The elastic constant C12, density and elastic constant C11 of 12 crystals that contain germanium follow. They were calculated with SevenNet, using SevenNet-0.

<table>
<tr><th>crystal</th><th>C12 (GPa)</th><th>density (g/cm³)</th><th>C11 (GPa)</th></tr>
<tr><td>TaGe (zinc blende)</td><td>91.5</td><td>8.62</td><td>52.1</td></tr>
<tr><td>CaMgGe (half-Heusler)</td><td>20.4</td><td>2.90</td><td>82.0</td></tr>
<tr><td>Si9Ge (R3m)</td><td>61.4</td><td>2.61</td><td>156.5</td></tr>
<tr><td>LaNbGe3 (P6_3/mmc)</td><td>85.1</td><td>7.10</td><td>168.7</td></tr>
<tr><td>GeTe (rock salt)</td><td>4.3</td><td>6.13</td><td>169.4</td></tr>
<tr><td>LaNi2SiGe (I4mm)</td><td>80.1</td><td>7.02</td><td>175.5</td></tr>
<tr><td>ZrTiGe2O6 (R3m)</td><td>100.5</td><td>4.57</td><td>176.3</td></tr>
<tr><td>SrGe2PbO6 (P4/mmm)</td><td>107.8</td><td>7.63</td><td>249.6</td></tr>
<tr><td>Cd2SiGeO6 (R3)</td><td>136.9</td><td>6.21</td><td>286.2</td></tr>
<tr><td>Co4NiGe (P-6m2)</td><td>177.7</td><td>9.00</td><td>289.9</td></tr>
<tr><td>Hf2GeN4 (R3m)</td><td>157.8</td><td>9.32</td><td>295.3</td></tr>
<tr><td>Co3W3Si2Ge (P-62m)</td><td>209.8</td><td>12.12</td><td>299.2</td></tr>
</table>

As a rule, the elastic constant C12 is higher where the density is higher. The rule is not strict. An exception: TaGe has a higher density than Cd2SiGeO6 (8.62 g/cm³ against 6.21 g/cm³). Its elastic constant C12 is lower all the same (91.5 GPa against 136.9 GPa). The tendency also fails for LaNi2SiGe compared with ZrTiGe2O6. LaNi2SiGe has the higher density (7.02 g/cm³ against 4.57 g/cm³). Its elastic constant C12 is nevertheless lower (80.1 GPa against 100.5 GPa).